This table gives band gaps for 10 crystals that contain oxygen. They were computed in VASP at the r2SCAN level. Geometries were taken from a prior relaxation with PBE. Mean atomic masses come from the formulas, not from the calculations.

| crystal | structure | band gap (eV) | mean atomic mass (u) |
|---|---|---|---|
| AlPO4 | P2_1 | 6.05 | 20.33 |
| TiSiO4 | Pmma | 3.70 | 23.32 |
| MgZnGe2O6 | Pmc2_1 | 2.80 | 33.09 |
| MgZnSn2O6 | R3 | 2.40 | 42.31 |
| CaTi2PbO6 | P4mm | 2.12 | 43.90 |
| Sr2ZrSnO6 | I4/m | 4.51 | 48.12 |
| ZrFe2PbO6 | R3 | 1.54 | 50.61 |
| Ba4TiNbSn2O12 | I4/mmm | 0.00 | 55.98 |
| HfTiTa2O8 | Cmm2 | 0.00 | 59.69 |
| RbBa4Sb3O | I4/mcm | 1.18 | 112.90 |

Crystals with a higher mean atomic mass mostly have a smaller band gap. The tendency does not hold for Sr2ZrSnO6 and MgZnGe2O6. Although the mean atomic mass of Sr2ZrSnO6, 48.12 u, is higher than that of MgZnGe2O6, 33.09 u, its band gap of 4.51 eV is larger than the 2.80 eV of MgZnGe2O6. Some of these crystals exist only on paper. Calculations like these do not show whether they can be made.